Computed mean nearest-neighbour distance and band gap of crystals that contain calcium

Below are 10 crystals that contain calcium. For each one, the table shows the mean nearest-neighbour distance and band gap that come out of our AM05 calculations in SIESTA 5.4.2.

| crystal | structure | mean nearest-neighbour distance (Å) | band gap (eV) |
|---|---|---|---|
| CaCl2 | fluorite | 2.8977 | 5.115 |
| CaFe2As2 | I4/mmm | 2.4543 | 0.000 |
| CaPd2P2 | Fmmm | 2.4713 | 0.000 |
| KCaZrTaO6 | F-43m | 2.1615 | 2.612 |
| CaPt2 | cubic Laves | 2.8422 | 0.000 |
| CaSnN2 | R-3m | 2.0555 | 0.152 |
| CaBi2 | Cmcm | 3.2868 | 0.000 |
| CaGa2Te4 | Cccm | 2.7483 | 0.258 |
| CaSi2 | R-3m | 2.6267 | 0.000 |
| CaTe | NiAs type | 3.1799 | 1.669 |

Knowing the mean nearest-neighbour distance of a crystal here tells us little about its band gap. If we scan the mean nearest-neighbour distance column, CaBi2 comes out on top and CaSnN2 ends up at the bottom.